### Calculated densities for crystals of three elements

For 9 crystals of three elements, the densities given here come from PBE calculations run in the unnamed plane-wave code. Unlike the other columns, the mean atomic mass follows directly from the formula.

| crystal | structure | mean atomic mass (u) | density (g/cm³) |
|---|---|---|---|
| Sc3BN2 | P4mm | 29 | 2.88 |
| Si2SnB3 | Imm2 | 35 | 3.90 |
| Ti2OsC6 | Fm-3m | 40 | 7.88 |
| Li2TaO3 | P4mm | 40 | 3.67 |
| WSi4B | I4/mmm | 51 | 5.84 |
| Gd2YN3 | P-3m1 | 74 | 8.08 |
| YRu3Si | Pm-3m | 84 | 7.88 |
| Pd3PbC | Pm-3m | 108 | 11.36 |
| SnPb3Se4 | Pm-3m | 132 | 7.42 |

The density of Pd3PbC, 11.36 g/cm³, is the highest density listed, while that of Sc3BN2, 2.88 g/cm³, is the lowest density. As a rule, though not strictly, densities and mean atomic masses rise together in this table.

The tendency does not hold for Gd2YN3 and SnPb3Se4. With a higher density (8.08 g/cm³ against 7.42 g/cm³), Gd2YN3 still has a lower mean atomic mass (74 u against 132 u). SnPb3Se4 is less dense than Gd2YN3 although its atoms are heavier. They take up more room, with a volume per atom of 29.53 Å³ against 15.26 Å³, and since density is mean atomic mass divided by volume per atom, this accounts for the difference. The mean density is 4.21 g/cm³ for the 3 crystals that contain boron and 7.71 g/cm³ for all others. Measured volumes are usually slightly smaller than those from PBE, so the calculated densities come out slightly low.